Point defects in crystals that contain oxygen: maximum atomic spin moment and gap between filled and empty levels

For 11 point defects in crystals that contain oxygen, the maximum atomic spin moment and gap between filled and empty levels were calculated at the PBEsol level using the unnamed code. The results are collected in the following table.

| crystal | crystal structure | defect | max. spin moment of an atom (μB) | gap between filled and empty levels (eV) |
|---|---|---|---|---|
| Ti2FeCuO6 | R3 | Ga-doped, cell of 40 atoms | 3.6 | 0.000 |
| NbSbO4 | Pna2_1 | Nb interstitial, cell of 49 atoms | 0.2 | 0.119 |
| K6MnO4 | P6_3mc | O vacancy (8-fold site), cell of 43 atoms | 3.6 | 0.000 |
| SnSiO4 | Cmmm | 12.5% N | 0.6 | 0.628 |
| YTaO4 | C2/c | Ba-doped, cell of 24 atoms | 0.2 | 0.000 |
| LiO | P6_3/mmc | middle pair of Co dopants, cell of 72 atoms | 1.3 | 0.364 |
| Mg2SiO4 | P-3m1 | Bi-doped, cell of 42 atoms | 0.3 | 0.319 |
| TiSiO4 | P2 | F-doped, cell of 36 atoms | 0.3 | 0.119 |
| BaZrO3 | cubic perovskite | As-doped, cell of 40 atoms | 0.4 | 0.141 |
| MgZn3O4 | Cm | N-doped, −2.4% biaxial strain in the (11-20) plane, cell of 32 atoms | 0.5 | 0.103 |
| Lu2Si2O7 | P4_12_12 | Si vacancy, cell of 43 atoms | 0.7 | 0.690 |

Within this set, the maximum atomic spin moment does not follow the gap between filled and empty levels in any clear way.